Density of states near the Fermi level and maximum atomic spin moment for a set of films with (100) faces

Below are the density of states near the Fermi level and maximum atomic spin moment of 14 films with (100) faces. All values were calculated with r2SCAN, using the unnamed code.

```
crystal            crystal structure                     film  DOS within 0.2 eV of the Fermi level (states/eV per atom)  max. spin moment of an atom (μB)
Y5Mn5Al3Pb2(100)                   –  10 Å, Pb at the surface                                                        0.8                             3.616
VO2(100)                        Pnma                    9.3 Å                                                        0.3                             1.065
TiTa3NbC5(100)                     –   9 Å, Ti at the surface                                                        0.3                             0.206
Al4Co2Cu3(100)                     –   9 Å, Co at the surface                                                        0.4                             1.280
AlCo3Cu5(100)                      –   8 Å, Co at the surface                                                        0.5                             2.138
In7Tl2Ru3(100)                     –  10 Å, Tl at the surface                                                        0.5                             1.195
TiAl2Cu3(100)                      –  11 Å, Ti at the surface                                                        0.4                             1.337
Al4Co3Ni2Ru3(100)               P2/m                   18.2 Å                                                        0.8                             1.631
Y5Mn5Al3Ga2(100)                   –  10 Å, Ga at the surface                                                        0.8                             3.824
Ta5V3Pd(100)                       –   10 Å, V at the surface                                                        1.1                             2.328
LiZn2Ru(100)                       –   7 Å, Li at the surface                                                        0.4                             0.980
NbNiGe2(100)                  P4/nmm                   11.0 Å                                                        0.6                             0.468
FeCo(100)                          –   8 Å, Fe at the surface                                                        0.5                             3.207
MnGa2Ni4Re(100)                    –   8 Å, Re at the surface                                                        0.7                             3.579
```

A higher density of states near the Fermi level generally goes with a larger maximum atomic spin moment. Compare NbNiGe2(100) with TiAl2Cu3(100): the density of states near the Fermi level is 0.6 states/eV per atom and 0.4 states/eV per atom, so NbNiGe2(100) has the higher density of states near the Fermi level. The maximum atomic spin moment of NbNiGe2(100) (0.468 μB) is nevertheless smaller than that of TiAl2Cu3(100) (1.337 μB). The 3 crystals that contain manganese have a mean maximum atomic spin moment of 3.673 μB. The others have a mean of 1.440 μB.